### Table of surface energy, electron affinity and band gap for films with (10-10) faces

Each row gives the calculated surface energy, electron affinity and band gap for one of 7 films with (10-10) faces. The calculations used PBE+D3(BJ), run in CP2K.

```json
[
  {"crystal": "LiCl(10-10)", "crystal structure": "wurtzite", "film": "3.4 Å", "surface energy (J/m²)": 0.320, "electron affinity (eV)": 1.752, "band gap (eV)": 6.12},
  {"crystal": "CdSe(10-10)", "crystal structure": "wurtzite", "film": "11.2 Å", "surface energy (J/m²)": 0.406, "electron affinity (eV)": 4.455, "band gap (eV)": 1.20},
  {"crystal": "CdS(10-10)", "crystal structure": "wurtzite", "film": "14.3 Å", "surface energy (J/m²)": 0.518, "electron affinity (eV)": 4.531, "band gap (eV)": 1.37},
  {"crystal": "AlGa2In3As3P3(10-10)", "crystal structure": "P31m", "film": "12.3 Å", "surface energy (J/m²)": 0.572, "electron affinity (eV)": 3.786, "band gap (eV)": 1.07},
  {"crystal": "SnO2(10-10)", "crystal structure": "P3_121", "film": "7.6 Å", "surface energy (J/m²)": 0.970, "electron affinity (eV)": 5.822, "band gap (eV)": 1.13},
  {"crystal": "ZnO(10-10)", "crystal structure": "wurtzite", "film": "11.2 Å", "surface energy (J/m²)": 1.145, "electron affinity (eV)": 4.918, "band gap (eV)": 0.93},
  {"crystal": "Al2GaB3P3N3(10-10)", "crystal structure": "P31m", "film": "14.3 Å", "surface energy (J/m²)": 1.703, "electron affinity (eV)": 3.629, "band gap (eV)": 1.42}
]
```

Crystals with a larger band gap tend to have a smaller electron affinity. The trend does not hold for CdS(10-10) against AlGa2In3As3P3(10-10). Although CdS(10-10) has a larger band gap, 1.37 eV compared with 1.07 eV, its electron affinity of 4.531 eV is larger than the 3.786 eV of AlGa2In3As3P3(10-10). At the two ends of the range in band gap stand LiCl(10-10), with 6.12 eV, and ZnO(10-10), with 0.93 eV.